Using SIESTA 5.4.2 with vdW-DF, we computed band gap and volume per atom for 16 crystals that contain calcium. The values follow. The mean atomic mass is taken from the formula rather than computed.

| crystal | mean atomic mass (u) | band gap (eV) | volume per atom (Å³) |
|---|---|---|---|
| CaZrSeC (P3m1) | 55.57 | 1.1 | 27.33 |
| CaHfO3 (cubic perovskite) | 53.31 | 3.7 | 14.16 |
| CaSnO3 (cubic perovskite) | 41.36 | 0.6 | 14.09 |
| CaSi2 (R-3m) | 32.08 | 0.0 | 23.30 |
| Ca2ScNbO6 (P4/mmm) | 31.40 | 1.2 | 13.43 |
| CaVAsO6 (Cm) | 29.10 | 2.2 | 15.05 |
| CaMg3 (Fm-3m) | 28.25 | 0.0 | 26.43 |
| CaVO3 (cubic perovskite) | 27.80 | 0.0 | 11.33 |
| CaTiO3 (cubic perovskite) | 27.19 | 1.8 | 12.04 |
| CaF2 (P4/mmm) | 26.02 | 5.1 | 14.37 |
| CaF2 (Pnma) | 26.02 | 7.6 | 13.24 |
| CaF2 (Pmc2_1) | 26.02 | 6.2 | 14.85 |
| CaF2 (fluorite) | 26.02 | 7.2 | 14.32 |
| CaLiAlF6 (P-31c) | 20.89 | 7.6 | 12.48 |
| CaLiAlF6 (P-31m) | 20.89 | 2.1 | 12.80 |
| CaLiAlF6 (P312) | 20.89 | 7.6 | 12.46 |

Crystals whose mean atomic mass is higher tend to have a smaller band gap. One case against the tendency is CaHfO3 versus CaVO3: mean atomic mass 53.31 u against 27.80 u, but band gap 3.7 eV against 0.0 eV, so the band gap of CaHfO3 is larger. CaF2 (Pnma) is another exception: its mean atomic mass is higher than that of CaLiAlF6 (P-31m) (26.02 u against 20.89 u), yet its band gap is larger (7.6 eV against 2.1 eV). Crystals that contain fluorine (7 in all) average 6.2 eV in band gap, against 1.2 eV for the remaining ones.

Some of these crystals exist only on paper, and calculations of this kind do not show which can be made.